The following table contains calculated Young's modulus, density and bulk modulus for 11 crystals that contain mercury. The calculations were done with Stillinger-Weber in LAMMPS 22 Jul 2025.

```
crystal            Young's modulus (GPa)  density (g/cm³)  bulk modulus (GPa)
Hg2TeSe (R3m)                         43            8.182                  46
Zn3HgTeSe3 (Cm)                       72            6.211                  66
ZnCd2HgS4 (P1)                        84            5.447                  66
ZnHgS2 (P6_3mc)                       76            6.141                  87
CdHgSeS (Pmm2)                        73            6.667                  58
Zn4HgTe2Se3 (R3m)                     68            6.149                  68
Zn2Cd2HgS5 (Cm)                       85            5.226                  73
HgZnTe2 (P3m1)                        46            7.006                  48
CdHg2Se3 (Imm2)                       59            7.420                  52
Zn5CdHg2Se8 (Pm)                      70            6.219                  63
Cd5HgTe5S (Cm)                        54            6.144                  45
```

In this set, the Young's modulus is highest for Zn2Cd2HgS5 and lowest for Hg2TeSe. As a rule, though with some exceptions, I find a higher bulk modulus for crystals whose Young's modulus is higher.

For CdHgSeS and Zn4HgTe2Se3, the trend is reversed: CdHgSeS has the higher Young's modulus of the two (73 GPa and 68 GPa), but the bulk modulus of CdHgSeS (58 GPa) is lower than that of Zn4HgTe2Se3 (68 GPa). The 5 crystals that contain tellurium have a mean Young's modulus of 57 GPa, compared with 74 GPa for the others.